# Shear modulus, bulk modulus and mean nearest-neighbour distance across crystals of space group Immm that contain oxygen

For 9 crystals of space group Immm that contain oxygen we now have shear modulus, bulk modulus and mean nearest-neighbour distance, calculated at the SevenNet-l3i5 level in SevenNet 0.13.0. They are all in the table.

```
crystal,shear modulus (GPa),bulk modulus (GPa),mean nearest-neighbour distance (Å)
Si6GeSnO16,159,253,1.801
RuSi3O8,144,299,1.810
HfV3O8,87,219,1.931
Ca2Hf4ZnSnO12,82,169,2.134
SiGe2SnO8,111,196,1.862
HfTiV2O8,90,222,1.964
Hf3WO8,67,198,2.087
Ti2SiGeO8,119,221,1.858
Si3SnO8,136,229,1.812
```

The mean nearest-neighbour distance runs from 1.801 Å for Si6GeSnO16 up to 2.134 Å for Ca2Hf4ZnSnO12. Shear modulus and mean nearest-neighbour distance tend to move in opposite directions here: where the shear modulus is higher, the mean nearest-neighbour distance is mostly smaller. Not every pair follows it. For Ca2Hf4ZnSnO12 the shear modulus is 82 GPa and for Hf3WO8 it is 67 GPa, but the mean nearest-neighbour distance of Ca2Hf4ZnSnO12 (2.134 Å) is larger than that of Hf3WO8 (2.087 Å).